Using the unnamed code at the r2SCAN level, we calculated the maximum shift of a host atom, defect formation energy and density of states near the Fermi level of 7 silver vacancies in crystals that contain tin. The table summarizes the results.

\begin{tabular}{lrrrrr}
\hline
crystal & crystal structure & defect & max. shift of a host atom (Å) & defect formation energy (eV) & DOS within 0.4 eV of the Fermi level (states/eV per atom) \\
\hline
NiAg2Sn & P4/nmm & Ag vacancy (13-fold site), cell of 31 atoms & 0.070 & 0.475 & 0.455 \\
Ag4SnBi & F-43m & Ag vacancy, cell of 23 atoms & 0.332 & 0.458 & 0.350 \\
InAg6Sn & P4/mmm & Ag vacancy (site 1 of 2), cell of 31 atoms & 0.073 & 0.503 & 0.327 \\
CuAg11Sn4 & Fmm2 & Ag vacancy (site 4 of 5), cell of 31 atoms & 0.059 & 0.335 & 0.278 \\
Cu2Ag10Sn3Sb & Pm & Ag vacancy (site 6 of 10), cell of 31 atoms & 0.119 & 0.323 & 0.275 \\
Cu3Ag3Sn2 & Pm & Ag vacancy (site 2 of 3), cell of 31 atoms & 0.431 & 0.170 & 0.271 \\
Cu2AgSn & P2\_1/m & Ag vacancy, cell of 31 atoms & 0.188 & 0.293 & 0.255 \\
\hline
\end{tabular}

With 0.455 states/eV per atom, the Ag vacancy in NiAg2Sn shows the highest density of states near the Fermi level. The Ag vacancy in Cu2AgSn shows the lowest, with 0.255 states/eV per atom. A higher density of states near the Fermi level mostly goes with a higher defect formation energy. The Ag vacancy in NiAg2Sn departs from this trend: its density of states near the Fermi level of 0.455 states/eV per atom exceeds the 0.327 states/eV per atom of the Ag vacancy in InAg6Sn, yet its defect formation energy of 0.475 eV is lower than the 0.503 eV of the Ag vacancy in InAg6Sn.